# Electron affinity and minimum direct gap across films with (11-20) faces

Below you'll find electron affinity and minimum direct gap for 16 films with (11-20) faces. These are calculated values. I used GPAW 26.7.0 with revPBE. All crystal structures come from an earlier relaxation with PBEsol.

```
crystal          crystal structure             film  electron affinity (eV)  minimum direct gap (eV)
Al2GaP3(11-20)                P3m1            9.7 Å                   4.423                      1.2
ZnHgS2(11-20)                 P3m1            7.9 Å                   4.134                      1.7
AlGaSbP(11-20)                 R3m            8.2 Å                   4.023                      1.2
InBAsP(11-20)                 P3m1            7.4 Å                   3.844                      1.2
Mg2ZnS3(11-20)               P-3m1            9.1 Å                   3.736                      1.2
Ga2SbAs(11-20)                 R3m            8.3 Å                   3.627                      1.1
ZnSnTeC(11-20)                 R3m            3.8 Å                   3.573                      1.5
In3Sb2As(11-20)               P3m1            9.0 Å                   3.566                      0.9
Ga2AsP(11-20)                 P3m1            3.9 Å                   3.473                      2.0
MgZnO2(11-20)                 P3m1            8.2 Å                   3.410                      2.2
Zn4SeS3(11-20)                P3m1            7.7 Å                   3.330                      2.7
MgZnHgS3(11-20)               P3m1            4.0 Å                   3.292                      3.0
Si2GeSn(11-20)                 R3m  8.2 Å, H-capped                   3.255                      1.3
AlN(11-20)                wurtzite            6.2 Å                   2.825                      2.9
CsRbSnF6(11-20)               P3m1            6.2 Å                   2.212                      5.3
YCuO2(11-20)                  R-3m            5.3 Å                   1.637                      1.9
```

There is a rough inverse trend. A larger minimum direct gap mostly comes with a smaller electron affinity. In3Sb2As(11-20) and ZnHgS2(11-20) are a counterexample. With 1.7 eV against 0.9 eV, ZnHgS2(11-20) has the larger minimum direct gap. But its electron affinity is larger: 4.134 eV, against 3.566 eV for In3Sb2As(11-20). I split the table. The 3 crystals that contain antimony average 1.1 eV in minimum direct gap. The remaining ones average 2.2 eV.